**Data set of single layers: band gap and maximum atomic spin moment**

This table lists the band gap and maximum atomic spin moment of 11 single layers. All values were calculated with PBE in PySCF 2.15.1. The structures used here are not relaxed with the same method. They were relaxed earlier with PBEsol.

<table>
<tr><th>crystal</th><th>band gap (eV)</th><th>max. spin moment of an atom (μB)</th></tr>
<tr><td>VTe2</td><td>0.0</td><td>1.129</td></tr>
<tr><td>VMn2SbS5</td><td>0.0</td><td>4.601</td></tr>
<tr><td>CrTe2</td><td>0.0</td><td>3.067</td></tr>
<tr><td>FeBiSbTe4</td><td>0.0</td><td>3.300</td></tr>
<tr><td>MoCl3</td><td>0.5</td><td>0.923</td></tr>
<tr><td>MnBi2Se4</td><td>0.7</td><td>4.692</td></tr>
<tr><td>MnBi2Te4</td><td>0.7</td><td>4.644</td></tr>
<tr><td>MnBi2S4</td><td>0.9</td><td>4.705</td></tr>
<tr><td>CrBr2Cl</td><td>1.8</td><td>3.153</td></tr>
<tr><td>Cr2Br3Cl3</td><td>1.8</td><td>3.138</td></tr>
<tr><td>Cr2BrCl5</td><td>1.9</td><td>3.110</td></tr>
</table>

The band gap and the maximum atomic spin moment do not follow each other in any clear way here. The 4 crystals that contain manganese have a mean maximum atomic spin moment of 4.660 μB. The others have a mean of 2.546 μB.